For 19 films with (010) faces, the electron affinity and minimum direct gap were calculated with r2SCAN using VASP, and the results are collected in the table below. Before these calculations, all structures had been relaxed with PBE.

```
crystal          crystal structure                     film  electron affinity (eV)  minimum direct gap (eV)
SiGeO4(010)                   Cmmm                   12.4 Å                     5.6                      2.6
HfTiO4(010)                 P2_1/c                    9.5 Å                     4.6                      3.3
CuSbSe2(010)                  Pnma                   10.1 Å                     4.5                      1.0
TiO2(010)                     Pnma                    7.5 Å                     4.4                      3.7
Si2Ge2SnC(010)                  Cm                    7.4 Å                     4.4                      0.5
Al5SbAs3P(010)                Imm2                    8.2 Å                     4.2                      1.5
Al4InAs2P3(010)                 Cm                    8.0 Å                     4.1                      1.8
Pb6SeS5(010)                  C2/m                   19.2 Å                     4.0                      0.5
Ge2TeS(010)                     Cm                    4.0 Å                     4.0                      1.5
AlGa2SbAs2(010)                 Cm                    8.4 Å                     4.0                      1.4
AlH3(010)                     Pnnm                    7.4 Å                     3.8                      3.5
Sb4Te5Se(010)                 C2/m                    4.2 Å                     3.5                      1.7
Si2Ge(010)                    Imm2         11.8 Å, H-capped                     3.5                      1.2
SnPb2SeS2(010)                  Cm                    8.5 Å                     3.3                      1.5
Pb5TeS4(010)                  C2/m                    4.3 Å                     3.1                      1.9
AlBN2(010)                       –  10 Å, Al at the surface                     2.9                      2.5
SrCO3(010)                    Pnma                   10.3 Å                     1.8                      4.5
Zr2HfO6(010)                     –   8 Å, Hf at the surface                     1.6                      2.5
HfO2(010)                   P2_1/c                   10.4 Å                     1.5                      2.3
```

No clear trend links the minimum direct gap to the electron affinity across this set. For the 6 entries that contain oxygen, the mean minimum direct gap comes to 3.1 eV. For all other entries it is 1.6 eV.